# Values of ionisation energy, band gap and electron affinity in films with (010) faces that contain oxygen

The ionisation energy, band gap and electron affinity in this table rest on calculations with PBEsol in Quantum ESPRESSO 7.5 and cover 15 films with (010) faces that contain oxygen. The calculations use crystal structures relaxed beforehand with another method, PBE.

```
crystal        crystal structure                     film  ionisation energy (eV)  band gap (eV)  electron affinity (eV)
TiSiO4(010)                 Cmmm                    9.5 Å                     7.4           0.58                    6.82
ZrGeO4(010)                 Cmmm                   16.9 Å                     7.2           0.92                    6.28
Zr2WO6(010)                    –    8 Å, W at the surface                     5.6           1.43                    4.13
Zr2SnO6(010)                   –   8 Å, Sn at the surface                     5.9           1.66                    4.24
SiGeN2O(010)                  Cm                    9.0 Å                     6.6           1.73                    4.88
LiNO2(010)                  Imm2                   12.9 Å                     7.0           1.86                    5.14
ZrHfSeO3(010)                  –  10 Å, Se at the surface                     6.5           1.89                    4.59
Zr2HfO6(010)                   –   8 Å, Hf at the surface                     3.9           2.01                    1.87
SiGeO4(010)                 Cmmm                   15.5 Å                     7.7           2.04                    5.70
ZrO2(010)                      –   8 Å, Zr at the surface                     3.7           2.15                    1.59
RbAlO2(010)               Pna2_1                    4.0 Å                     4.2           2.23                    1.99
Al2O3(010)                  Pnnm                   19.4 Å                     7.4           3.17                    4.28
ZrHfO4(010)                    –   10 Å, O at the surface                     7.1           3.36                    3.71
PbCO3(010)                  Pnma                   10.5 Å                     6.8           3.37                    3.39
MgHf2O5(010)                Cmcm                   10.4 Å                     7.1           3.51                    3.61
```

In most pairs of crystals, the one with the larger electron affinity also has the higher ionisation energy. ZrHfSeO3(010) runs against this trend. Its electron affinity is larger than that of MgHf2O5(010) (4.59 eV against 3.61 eV), yet its ionisation energy is lower (6.5 eV against 7.1 eV). No crystal here exceeds SiGeO4(010) in ionisation energy (7.7 eV), and none falls below ZrO2(010) (3.7 eV). A mean ionisation energy of 7.2 eV holds for the 3 crystals that contain silicon, against 6.0 eV for the rest.